The table collects GFN1-xTB results from tblite for the change in volume per atom and distance to the site's neighbours of 15 point defects in crystals that contain silicon.

| crystal | crystal structure | defect | change in volume (%) | mean distance to neighbours (Å) |
|---|---|---|---|---|
| SiGe3 | R-3m | Al-doped, cell of 32 atoms | 0.869 | 2.50 |
| SiGe | Cm | Sb-doped, −1% biaxial strain in the (10-10) plane, cell of 54 atoms | 0.410 | 2.62 |
| Si3Ge4Sn | I2_12_12_1 | Sb-doped, cell of 32 atoms | 1.124 | 2.63 |
| Si2GeSn | Pmm2 | Sb-doped, cell of 24 atoms | 0.265 | 2.83 |
| Si3Sn | P3m1 | Bi-doped, cell of 36 atoms | 0.842 | 2.67 |
| Si3Ge5 | Cm | 8.33% P | -0.174 | 2.51 |
| SiGe7 | P3m1 | As-doped, cell of 32 atoms | 0.274 | 2.57 |
| SiGe5 | I-4m2 | Al-doped, cell of 30 atoms | 0.850 | 2.51 |
| Si7SnC8 | Cm | Sb-doped, cell of 32 atoms | 1.376 | 2.13 |
| Si5Ge7 | P3m1 | 14.3% As | -0.448 | 2.48 |
| Si4Ge3Sn3 | Imm2 | 12.5% Ga | -2.758 | 2.60 |
| Si14GeSn | P-42m | As-doped, cell of 32 atoms | -0.441 | 2.46 |
| Si2Sn | P3m1 | 25% Sb | -1.040 | 2.62 |
| Si4SnC5 | I-4m2 | P-doped, cell of 50 atoms | 1.967 | 2.21 |
| Si | P6_3/mmc | 6.25% N, −1.5% biaxial strain in the (0001) plane | -4.435 | 2.05 |

Knowing the distance to the site's neighbours of a crystal here says little about its change in volume per atom.